For 10 crystals of space group I4_1/a that contain oxygen, the band gaps below were computed with LDA using VASP 6.6.1. Mean atomic mass comes from the formula, not from the calculations.

\begin{tabular}{lrr}
\hline
crystal & mean atomic mass (u) & band gap (eV) \\
\hline
ZrHfO4 & 56 & 4.2 \\
HfTiO4 & 48 & 3.2 \\
CaMoO4 & 33 & 3.3 \\
CaWO4 & 48 & 3.9 \\
WPbO4 & 76 & 2.8 \\
AgTcO4 & 45 & 1.1 \\
CdCu2O4 & 43 & 0.3 \\
NaIO4 & 36 & 1.7 \\
SrAu2O4 & 78 & 1.6 \\
ZrGeO4 & 38 & 3.9 \\
\hline
\end{tabular}

The mean atomic mass does not follow the band gap in any clear way here. The largest band gap belongs to ZrHfO4 (4.2 eV), the smallest to CdCu2O4 (0.3 eV).